## Table of mean nearest-neighbour distance, formation energy and density of states near the Fermi level, crystals of three elements

For 8 crystals of three elements I calculated mean nearest-neighbour distance, formation energy and density of states near the Fermi level with PBEsol. The runs were done in VASP, and the results are in the table. Mean atomic mass is fixed by composition and is listed for reference, not as a result.

<table>
<tr><th>crystal</th><th>structure</th><th>mean nearest-neighbour distance (Å)</th><th>formation energy (eV/atom)</th><th>DOS within 0.2 eV of the Fermi level (states/eV per atom)</th><th>mean atomic mass (u)</th></tr>
<tr><td>FeNi3B4</td><td>Cm</td><td>1.932</td><td>-0.36</td><td>0.4</td><td>34</td></tr>
<tr><td>Zr3Mo2N5</td><td>R-3m</td><td>2.212</td><td>-1.30</td><td>0.5</td><td>54</td></tr>
<tr><td>CoNiSe3</td><td>R-3</td><td>2.331</td><td>-0.32</td><td>0.8</td><td>71</td></tr>
<tr><td>Ni6SbTe2</td><td>I4mm</td><td>2.521</td><td>-0.21</td><td>0.7</td><td>81</td></tr>
<tr><td>Y2Al3Cd3</td><td>P-6m2</td><td>2.863</td><td>0.06</td><td>0.6</td><td>74</td></tr>
<tr><td>VPO4</td><td>Cmmm</td><td>1.741</td><td>-2.14</td><td>0.4</td><td>24</td></tr>
<tr><td>HfTa3N4</td><td>P-6m2</td><td>2.194</td><td>-1.44</td><td>0.2</td><td>97</td></tr>
<tr><td>TiAlNi2</td><td>Heusler</td><td>2.523</td><td>-0.64</td><td>0.9</td><td>48</td></tr>
</table>

Of all entries, Y2Al3Cd3 has the highest formation energy, at 0.06 eV/atom. VPO4 has the lowest, at -2.14 eV/atom. As a rule, mean nearest-neighbour distance and formation energy go up together here: a larger mean nearest-neighbour distance mostly comes with a higher formation energy.

Zr3Mo2N5 and FeNi3B4 do not fit the tendency. The mean nearest-neighbour distance of Zr3Mo2N5 is larger (2.212 Å against 1.932 Å), while its formation energy is lower (-1.30 eV/atom against -0.36 eV/atom). Another case of this kind concerns TiAlNi2 and CoNiSe3. Of the two, TiAlNi2 has the larger mean nearest-neighbour distance, 2.523 Å as opposed to 2.331 Å, whereas its formation energy is lower: -0.64 eV/atom against -0.32 eV/atom for CoNiSe3. For the 4 entries that contain nickel, the average formation energy comes to -0.38 eV/atom, and for the remainder to -1.21 eV/atom.